For 8 crystals of space group Pm, the table gives the formation energy and maximum atomic spin moment as obtained from PBEsol calculations carried out with Quantum ESPRESSO. No calculation enters the mean atomic mass. It follows from the formula of each crystal.

| crystal | mean atomic mass (u) | formation energy (eV/atom) | max. spin moment of an atom (μB) |
|---|---|---|---|
| Mn2Fe3Ni4Pt3 | 91 | −0.1127 | 3.2 |
| CoPd4PtGe3 | 100 | −0.3958 | 1.4 |
| CoRu3Si2Ge2 | 70 | −0.4098 | 0.5 |
| CoPd4PtSiGe2 | 95 | −0.4531 | 1.0 |
| Al5CoCuIrRu2 | 65 | −0.6463 | 0.2 |
| Mn4S5O3 | 36 | −0.9031 | 2.5 |
| Mg2Cd3Co3O8 | 43 | −1.2217 | 2.4 |
| TiNbVWO8 | 42 | −2.5353 | 1.2 |

The formation energy ranges from −2.5353 eV/atom for TiNbVWO8 to −0.1127 eV/atom for Mn2Fe3Ni4Pt3. On the whole, the mean atomic mass is higher where the formation energy is higher. An exception is found in Mn2Fe3Ni4Pt3 and CoPd4PtGe3, where the crystal with the higher formation energy, Mn2Fe3Ni4Pt3 (−0.1127 eV/atom against −0.3958 eV/atom), has the lower mean atomic mass, 91 u against 100 u.